### The lattice parameter a, effective electron mass and band gap of crystals of space group Pm that contain oxygen

The table below lists the lattice parameter a, effective electron mass and band gap of 6 crystals of space group Pm that contain oxygen, as calculated with SCAN in VASP.

| crystal | a (Å) | electron mass (mₑ) | band gap (eV) |
|---|---|---|---|
| HfMoO5 | 6.442 | 1.001 | 1.25 |
| Hf2WMoO10 | 6.417 | 0.970 | 1.25 |
| MgZn2CdO4 | 5.632 | 0.224 | 1.21 |
| Ge2SeSO6 | 4.611 | 0.739 | 3.15 |
| Pb2SeSO6 | 4.504 | 0.580 | 3.38 |
| Sr2SeSO6 | 4.448 | 0.942 | 4.26 |

The lattice parameter a ranged from 4.448 Å for Sr2SeSO6 to 6.442 Å for HfMoO5. The lattice parameter a and the band gap generally moved in opposite directions: a larger lattice parameter a mostly went with a smaller band gap.

Compared with MgZn2CdO4, HfMoO5 had a larger lattice parameter a, 6.442 Å against 5.632 Å, and yet a larger band gap, 1.25 eV against 1.21 eV, contrary to the tendency. For the 3 crystals in the table that contain sulfur, the lattice parameter a averaged 4.521 Å. The remaining crystals averaged 6.164 Å.